The table lists the Young's modulus and elastic constant C11 of 15 crystals that contain silicon. I calculated all values with LDA in SIESTA.

| crystal | structure | Young's modulus (GPa) | C11 (GPa) |
|---|---|---|---|
| TaNiSi | half-Heusler | 229 | 330.94 |
| NbNiSi | half-Heusler | 220 | 314.22 |
| TaNbSi2 | P4/mmm | 182 | 264.11 |
| HfTaSi2 | P4/mmm | 168 | 238.62 |
| IrSi2 | fluorite | 71 | 213.30 |
| SiGe | P-3m1 | 136 | 165.25 |
| SiGe | R-3m | 134 | 161.54 |
| Si7Ge | P-43m | 148 | 150.71 |
| Si7Sn | I-42m | 135 | 139.81 |
| Si6SnPb | R3m | 103 | 135.86 |
| Si7Pb | I-42m | 126 | 131.77 |
| SrSi2 | R-3m | 101 | 128.64 |
| SiSn | P6_3mc | 99 | 122.75 |
| SiPbBiSb | R3m | 40 | 74.51 |
| Li2CdSi | Heusler | 69 | 66.92 |

The elastic constant C11 is highest for TaNiSi (330.94 GPa) and lowest for Li2CdSi (66.92 GPa). Crystals with a higher Young's modulus mostly have a higher elastic constant C11 as well. Si7Sn does not follow this: its Young's modulus is higher than that of IrSi2 (135 GPa against 71 GPa), yet its elastic constant C11 is lower (139.81 GPa against 213.30 GPa).